Here you find 15 point defects in crystals that contain potassium with their maximum atomic spin moment and change in volume per atom, all calculated with PBEsol using the unnamed code.

```
crystal    crystal structure                                                             defect  max. spin moment of an atom (μB)  change in volume (%)
KNbO3                   Amm2                                         Ru-doped, cell of 40 atoms                             1.420                 -1.66
KCl                     Immm  Se-doped, −1% biaxial strain in the (110) plane, cell of 32 atoms                             0.687                  1.24
K2TaSbO6              P4/mmm                                                            16.7% N                             0.598                  2.12
KLaMoO4               P4/nmm                                         Ga-doped, cell of 28 atoms                             0.539                 -0.62
KTaO3       cubic perovskite                                                            8.33% N                             0.483                  1.13
K2PtCl4               P4/mmm                                         Sb-doped, cell of 28 atoms                             0.269                  1.69
KClO3                 P2_1/m                                         Te-doped, cell of 40 atoms                             0.224                  2.33
KPd2O3                  R-3m                                         Ba-doped, cell of 48 atoms                             0.200                  0.43
K2CO3                   C2/c                                                              25% B                             0.189                  1.11
K2MgZnF6               Fm-3m                                                           14.3% Tl                             0.181                  3.76
CsKAs2F12                P-1                                                             25% Si                             0.159                 -0.76
K5CuSb2                 R-3m                   25% Pb, +1.2% biaxial strain in the (0001) plane                             0.142                  0.96
KCSN                    Pbcm                                          O-doped, cell of 32 atoms                             0.139                 -0.09
K2MgH4                I4/mmm                      5% O, +3.6% biaxial strain in the (001) plane                             0.121                  0.04
K3TaO8                 I-42m                                         Sr-doped, cell of 24 atoms                             0.104                 -1.27
```

The largest change in volume per atom in the table belongs to K2MgZnF6 with 14.3% Tl (3.76 %), the smallest to Ru-doped KNbO3 (-1.66 %). In this table, maximum atomic spin moment and change in volume per atom are not related in any clear way. If I take only the 3 crystals that contain chlorine, the mean change in volume per atom is 1.75 %. Without them it is 0.43 %.